Listed here are 17 point defects in crystals that contain cadmium with their distance to the site's neighbours and change in volume per atom, calculated with r2SCAN in VASP.

| crystal | crystal structure | defect | mean distance to neighbours (Å) | change in volume (%) |
|---|---|---|---|---|
| CdAs2 | I4_122 | Au-doped, cell of 24 atoms | 2.608 | -0.965 |
| CdTe | zinc blende | 25% Si | 2.593 | -6.537 |
| Cd3TeS2 | Cmc2_1 | I-doped, cell of 36 atoms | 3.080 | 1.494 |
| CdSnAs2 | I-42d | Ga-doped, cell of 32 atoms | 2.473 | -1.663 |
| ZnCdTe2 | P-4m2 | 25% Bi | 3.037 | 4.315 |
| MgCd2Hg3Te6 | P3m1 | 11.1% Au | 2.734 | -1.104 |
| Cd2HgTe2Se | P3m1 | Mn-doped, cell of 24 atoms | 2.680 | -0.955 |
| CdHgSeS | R3m | Te-doped, cell of 28 atoms | 2.787 | 1.472 |
| CdHg2Te2Se | P3m1 | As-doped, cell of 24 atoms | 2.598 | -0.922 |
| CdPt3 | Cu3Au type | As-doped, cell of 32 atoms | 2.807 | -0.465 |
| MgCdSn2O6 | R3 | Nb-doped, cell of 40 atoms | 2.025 | 0.501 |
| Be3CdSeS3 | P3m1 | Sb-doped, cell of 32 atoms | 2.367 | 1.832 |
| ZnCdO2 | R3m | 25% P | 2.380 | 12.603 |
| CdPd5As | P4/mmm | Pb-doped, cell of 28 atoms | 2.653 | 2.779 |
| Cd3Hg3Te4S2 | Pm | Cl-doped, cell of 24 atoms | 2.977 | 0.102 |
| ZnCd3O4 | P-43m | In-doped, cell of 32 atoms | 2.084 | 2.093 |
| Cd3Hg3TeSe5 | P3m1 | 16.7% In | 2.842 | 1.123 |

The largest distance to the site's neighbours in the table is that of I-doped Cd3TeS2, 3.080 Å. The smallest is that of Nb-doped MgCdSn2O6, 2.025 Å. In this set, the distance to the site's neighbours does not follow the change in volume per atom in any clear way. For the 3 crystals that contain oxygen, the mean distance to the site's neighbours is 2.163 Å, against 2.731 Å for the rest.